Each row of the table is one of 8 films with (11-20) faces that contain sulfur, with its minimum direct gap, ionisation energy and electron affinity as obtained from LDA calculations in SIESTA 5.4.2. Before these calculations, the structures had been relaxed with a different method, PBE.

```json
[
  {"crystal": "Cd2SeS(11-20)", "crystal structure": "P3m1", "film": "6.4 Å", "minimum direct gap (eV)": 1.898, "ionisation energy (eV)": 6.203, "electron affinity (eV)": 4.3},
  {"crystal": "Y4CdAs4S(11-20)", "crystal structure": "R3m", "film": "9.0 Å", "minimum direct gap (eV)": 1.119, "ionisation energy (eV)": 4.470, "electron affinity (eV)": 3.4},
  {"crystal": "Mg3Se2S(11-20)", "crystal structure": "P3m1", "film": "4.2 Å", "minimum direct gap (eV)": 3.271, "ionisation energy (eV)": 6.594, "electron affinity (eV)": 3.4},
  {"crystal": "CdHgS2(11-20)", "crystal structure": "P3m1", "film": "8.4 Å", "minimum direct gap (eV)": 1.454, "ionisation energy (eV)": 6.148, "electron affinity (eV)": 4.7},
  {"crystal": "NaS(11-20)", "crystal structure": "P6_3/mmc", "film": "6.8 Å", "minimum direct gap (eV)": 1.150, "ionisation energy (eV)": 4.026, "electron affinity (eV)": 2.9},
  {"crystal": "Zn3Se2S(11-20)", "crystal structure": "P3m1", "film": "4.0 Å", "minimum direct gap (eV)": 2.839, "ionisation energy (eV)": 6.283, "electron affinity (eV)": 3.4},
  {"crystal": "MgZn4S5(11-20)", "crystal structure": "R3m", "film": "7.8 Å", "minimum direct gap (eV)": 2.819, "ionisation energy (eV)": 6.276, "electron affinity (eV)": 3.5},
  {"crystal": "SnPbSeS(11-20)", "crystal structure": "R3m", "film": "10.7 Å", "minimum direct gap (eV)": 0.869, "ionisation energy (eV)": 4.604, "electron affinity (eV)": 4.0}
]
```

In this table, a larger minimum direct gap mostly goes along with a higher ionisation energy. This does not hold for NaS(11-20) and SnPbSeS(11-20). Although NaS(11-20) has the larger minimum direct gap of the two (1.150 eV against 0.869 eV), its ionisation energy is lower, at 4.026 eV against 4.604 eV. The largest minimum direct gap in the table belongs to Mg3Se2S(11-20) (3.271 eV), and the smallest to SnPbSeS(11-20) (0.869 eV).